This table holds the density of states near the Fermi level and density for 10 crystals that contain scandium. None of it is measured: the numbers were computed with PBEsol, using GPAW.

| crystal | DOS within 0.2 eV of the Fermi level (states/eV per atom) | density (g/cm³) |
|---|---|---|
| YSc (R-3m) | 1.582 | 4.12 |
| Sc2In (P6_3/mmc) | 1.356 | 5.11 |
| Lu2Sc2Si3 (P-6m2) | 0.734 | 5.11 |
| ScIr2 (cubic Laves) | 0.644 | 14.54 |
| ScRh3B (Pm-3m) | 0.636 | 8.91 |
| Sc2Ta2Al3 (P6/mmm) | 0.584 | 7.09 |
| ScAl (CsCl type) | 0.411 | 3.19 |
| ScHf3N4 (Pm-3m) | 0.256 | 11.66 |
| ScGaTe2H2 (Pmm2) | 0.208 | 5.89 |
| MgScHC (P4/mmm) | 0.141 | 2.99 |

We see no clear connection between the density and the density of states near the Fermi level in these crystals. The highest density of states near the Fermi level belongs to YSc, with 1.582 states/eV per atom, and the lowest density of states near the Fermi level to MgScHC, with 0.141 states/eV per atom.